Computed mean nearest-neighbour distance and surface energy for a set of films that contain molybdenum

For 9 films that contain molybdenum, the mean nearest-neighbour distance and surface energy were calculated with PET-OMAD-S. The program used was UPET 0.3.1. The table below shows the results.

| crystal | crystal structure | film | mean nearest-neighbour distance (Å) | surface energy (J/m²) |
|---|---|---|---|---|
| NbMo5(010) | Cmmm | 20.0 Å | 2.6884 | 3.04 |
| Al12Mo(001) | Im-3 | 3.8 Å | 2.6652 | 1.36 |
| TaWMo(010) | Amm2 | 4.5 Å | 2.6199 | 3.02 |
| TaWMo2(110) | Heusler | 4.5 Å | 2.5719 | 3.00 |
| NbWMoSi6(100) | Fmm2 | 9.1 Å | 2.5505 | 2.14 |
| W5Mo2(100) | Fmmm | 6.4 Å | 2.5325 | 4.01 |
| Mo2C(10-10) | P-31m | 13.5 Å | 2.0692 | 3.33 |
| Mo2N(11-20) | R-3m | 4.4 Å | 2.0008 | 3.10 |
| MoSiC2(10-10) | P6_3mc | 10.7 Å | 1.8860 | 1.72 |

Knowing the surface energy of a crystal in this table does not tell us much about its mean nearest-neighbour distance. The surface energy of NbMo5(010) is 3.04 J/m² and that of Mo2N(11-20) is 3.10 J/m², almost the same. Their mean nearest-neighbour distances, 2.6884 Å and 2.0008 Å, differ clearly.